The table below lists the change in volume per atom and distance to the site's neighbours of 17 point defects in crystals that contain copper, all calculated with PBE in the unnamed code.

| crystal | crystal structure | defect | change in volume (%) | mean distance to neighbours (Å) |
|---|---|---|---|---|
| LaCuO2 | R-3m | F-doped, cell of 32 atoms | 0.60 | 1.909 |
| GaInCu2O4 | P-3m1 | 6.25% Cl | 3.47 | 2.186 |
| InCuPI | I2_12_12_1 | 25% Zn | 3.06 | 2.341 |
| CdCu2GeTe4 | C2 | P-doped, +0.75% biaxial strain in the (110) plane, cell of 40 atoms | -1.16 | 2.372 |
| Al4CuIr | R-3m | Fe-doped, cell of 24 atoms | -1.29 | 2.449 |
| LaCu2Si2 | I4/mmm | Pt-doped, cell of 25 atoms | 0.84 | 2.456 |
| NiCu3 | Fm-3m | Fe-doped, cell of 32 atoms | 0.51 | 2.490 |
| AlGaCu2Se4 | I-4 | Te-doped, cell of 32 atoms | 1.51 | 2.586 |
| Zn2Cu5 | R-3m | 25% Mn | -0.65 | 2.611 |
| Al3NiCu2 | P2/m | Li-doped, cell of 24 atoms | 1.42 | 2.615 |
| CuAuSn8 | C222 | Fe-doped, cell of 40 atoms | -1.04 | 2.705 |
| Cu5Au2Pd | P4/mmm | 25% Hg | 1.35 | 2.731 |
| Cu3HgC | R-3m | Au-doped, cell of 35 atoms | -0.83 | 2.791 |
| MnCu2SnS4 | I-42m | 25% Br | 11.28 | 2.808 |
| Al3Cu2 | P-3m1 | Hg-doped, +1.6% biaxial strain in the (0001) plane, cell of 45 atoms | 0.36 | 2.835 |
| CuAu3Sn4 | P-3m1 | In-doped, cell of 32 atoms | -0.41 | 2.846 |
| InCuSe2 | I-42d | Pb-doped, cell of 32 atoms | 1.38 | 2.852 |

The largest distance to the site's neighbours in the table was found for Pb-doped InCuSe2, at 2.852 Å. The smallest distance to the site's neighbours was that of F-doped LaCuO2, at 1.909 Å. Comparing the change in volume per atom with the distance to the site's neighbours gave no clear pattern for this set.